Calculated defect formation energy, outward shift of the neighbours and maximum shift of a host atom: carbon vacancies

Here we have 9 carbon vacancies, and for each one the table lists the defect formation energy, outward shift of the neighbours and maximum shift of a host atom, all calculated with PET-OMat-S in UPET.

| crystal | crystal structure | defect | defect formation energy (eV) | mean outward shift of neighbours (Å) | max. shift of a host atom (Å) |
|---|---|---|---|---|---|
| Si4SnC5 | P3m1 | C vacancy (site 4 of 5), cell of 29 atoms | 3.734 | 0.0 | 0.050 |
| Hf4Al2CN | P-3m1 | C vacancy, cell of 31 atoms | 3.145 | 0.1 | 0.051 |
| Ti5AlSiC3 | R3m | C vacancy (site 1 of 3), cell of 39 atoms | 2.506 | 0.1 | 0.066 |
| SiSnC2 | P3m1 | C vacancy (site 1 of 6), cell of 35 atoms | 2.464 | 0.1 | 0.242 |
| Zr2Hf3C2N3 | Cm | C vacancy (next to 5 Hf and 1 Zr), cell of 29 atoms | 2.061 | 0.1 | 0.090 |
| Nb2Si3C5 | Imm2 | C vacancy (site 2 of 3), cell of 29 atoms | 0.827 | -0.1 | 0.244 |
| Nb6C5N | P-31m | C vacancy (site 1 of 3), cell of 35 atoms | 0.507 | 0.0 | 0.099 |
| NbC | I4/mmm | C vacancy, +1.6% biaxial strain in the (001) plane, cell of 31 atoms | -0.144 | 0.1 | 0.115 |
| Si4Ge2SnC3 | R3m | C vacancy (next to 4 Si), cell of 29 atoms | -1.429 | -0.2 | 1.507 |

Nothing in the table has a maximum shift of a host atom above that of the C vacancy in Si4Ge2SnC3, 1.507 Å, or below that of the C vacancy in Si4SnC5, 0.050 Å. As a rough rule in this table, a larger maximum shift of a host atom goes along with a lower defect formation energy, with some exceptions. Not every pair fits. With 0.242 Å, the C vacancy in SiSnC2 has a larger maximum shift of a host atom than the C vacancy in Nb6C5N (0.099 Å), and still its defect formation energy of 2.464 eV is higher than that of the C vacancy in Nb6C5N, 0.507 eV. If we take just the 3 crystals that contain tin, their maximum shift of a host atom averages 0.600 Å, against 0.111 Å for the other crystals. So all defects here are neutral, with energies for atoms exchanged with the pure elements.